Table of band gaps for crystals that contain oxygen

The table below lists the band gaps of 10 crystals that contain oxygen, as I calculated them with PBEsol in FLEUR MaX-R8.1. The structures used here were relaxed beforehand with PBE. The mean atomic mass in the table is not a calculated result. It follows from the formula.

| crystal | structure | mean atomic mass (u) | band gap (eV) |
|---|---|---|---|
| Ba2LaCu3O7 | Pmmm | 55.1 | 0.0 |
| AgBiO2 | R-3m | 87.2 | 0.0 |
| Sr2MnFeO6 | Fm-3m | 38.2 | 0.0 |
| BaRu2PbO6 | P4/mmm | 64.3 | 0.0 |
| LaTiO3 | cubic perovskite | 47.0 | 0.0 |
| NiO | R-3m | 37.3 | 0.7 |
| Sr2ZrSnO6 | P4/mmm | 48.1 | 2.3 |
| CdTiO3 | R-3 | 41.7 | 2.9 |
| TiSiO4 | F-43m | 23.3 | 4.0 |
| SiGeO4 | I-4 | 27.5 | 4.6 |

As a rule, the mean atomic mass falls as the band gap rises in this table, though not in every case. One deviation concerns Sr2ZrSnO6 and Sr2MnFeO6: with 2.3 eV against 0.0 eV, Sr2ZrSnO6 has the larger band gap, yet its mean atomic mass, 48.1 u, is higher than the 38.2 u of Sr2MnFeO6.